**Table of substitution energy and change in volume per atom for point defects in crystals that contain carbon**

For 9 point defects in crystals that contain carbon I calculated the substitution energy and change in volume per atom with PET-OMat-S in UPET. The results are in the table that follows.

| crystal | crystal structure | defect | substitution energy (eV) | change in volume (%) |
|---|---|---|---|---|
| ZrHfAl4C5 | R3m | Ge-doped, cell of 33 atoms | 0.69 | 0.021 |
| HfSiC2 | R3m | Bi-doped, +2.25% biaxial strain in the (0001) plane, cell of 28 atoms | 3.53 | 0.840 |
| Ta2GaC | P6_3/mmc | Zn-doped, cell of 32 atoms | 0.52 | 0.068 |
| Ti5Al2C3 | R-3m | Nb-doped, cell of 40 atoms | 0.39 | 0.525 |
| SiC | wurtzite | N-doped, cell of 36 atoms | -1.10 | -0.686 |
| Si7C | P-4m2 | B-doped, cell of 32 atoms | 1.36 | -2.376 |
| WC | WC type | N-doped, cell of 36 atoms | -0.88 | -0.144 |
| CsAgC2 | P4_2/mmc | As-doped, cell of 32 atoms | 1.47 | -0.949 |
| Si5PbC6 | P3m1 | B-doped, cell of 36 atoms | 1.39 | 1.327 |

The change in volume per atom ranges from -2.376 % for B-doped Si7C to 1.327 % for B-doped Si5PbC6. I see no clear relation between substitution energy and change in volume per atom in this table. For the defects, which are neutral, the energies assume exchange of atoms with the pure elements.